Here are 10 crystals of space group I-4m2 that contain phosphorus with their density, band gap and volume per atom, calculated with r2SCAN using GPAW.

```
crystal    density (g/cm³)  band gap (eV)  volume per atom (Å³)
Al2BAsP2             3.075            1.0                 18.15
AlGa2P3              3.488            2.0                 20.58
Al2GaAsP2            3.379            1.9                 21.34
AlGa2SbP2            4.205            0.9                 23.05
Ga3SbP2              4.716            0.9                 23.05
Ga3BiP2              5.577            0.2                 23.82
Al2InSbP2            3.905            1.3                 24.98
Ga2InSb2P            5.294            0.3                 27.64
In3SbP2              5.127            0.3                 28.51
AlIn2Sb2P            4.937            0.6                 29.77
```

Where the band gap is larger, the density tends to be lower. Compare AlGa2P3 with Al2BAsP2. The band gap of AlGa2P3 is larger (2.0 eV against 1.0 eV), and still its density of 3.488 g/cm³ is higher than that of Al2BAsP2, which is 3.075 g/cm³.

In terms of band gap, the range runs from 0.2 eV for Ga3BiP2 up to 2.0 eV for AlGa2P3. On average, the band gap is 1.3 eV for the 6 crystals that contain aluminium and 0.4 eV for the others.

Keep in mind that some of these crystals exist only on paper, and the calculations say nothing about whether each one can be made.